Below are 9 point defects in crystals that contain silicon. Their distance to the site's neighbours and change in volume per atom come from MACE-MPA-0 calculations carried out in MACE.

| crystal | crystal structure | defect | mean distance to neighbours (Å) | change in volume (%) |
|---|---|---|---|---|
| TiSi2 | Fddd | 25% Sb, +2.4% biaxial strain in the (001) plane | 2.77 | 5.68 |
| Co4Si3Ge | R3 | Ru-doped, cell of 32 atoms | 2.61 | 1.51 |
| ZrSiC2 | R3m | As-doped, cell of 28 atoms | 2.59 | 4.49 |
| HfSiC2 | P6_3mc | 6.25% N | 1.99 | 0.36 |
| Si5Ge7Sn2 | Imm2 | B-doped, cell of 28 atoms | 2.18 | -2.55 |
| Si4Ge | Cm | Bi-doped, cell of 30 atoms | 2.65 | 1.87 |
| SiGe | I-4m2 | 6.67% As | 2.47 | -0.17 |
| Si4Ge3Sn | Pmm2 | 12.5% P, +4.5% biaxial strain in the (010) plane | 2.50 | -0.71 |
| Si3Ge7 | R3m | Al-doped, cell of 30 atoms | 2.46 | 0.34 |

Comparing any two crystals, the one with the larger distance to the site's neighbours usually has the larger change in volume per atom too. For Si4Ge3Sn with 12.5% P and HfSiC2 with 6.25% N, the distance to the site's neighbours is 2.50 Å and 1.99 Å, and the change in volume per atom is -0.71 % and 0.36 %. Here the crystal with the larger distance to the site's neighbours has the smaller change in volume per atom, against the tendency. Of the crystals listed, 6 contain germanium. Their mean change in volume per atom is 0.05 %, compared with 3.51 % for the others. Of all entries, TiSi2 with 25% Sb has the largest change in volume per atom (5.68 %) and B-doped Si5Ge7Sn2 has the smallest (-2.55 %).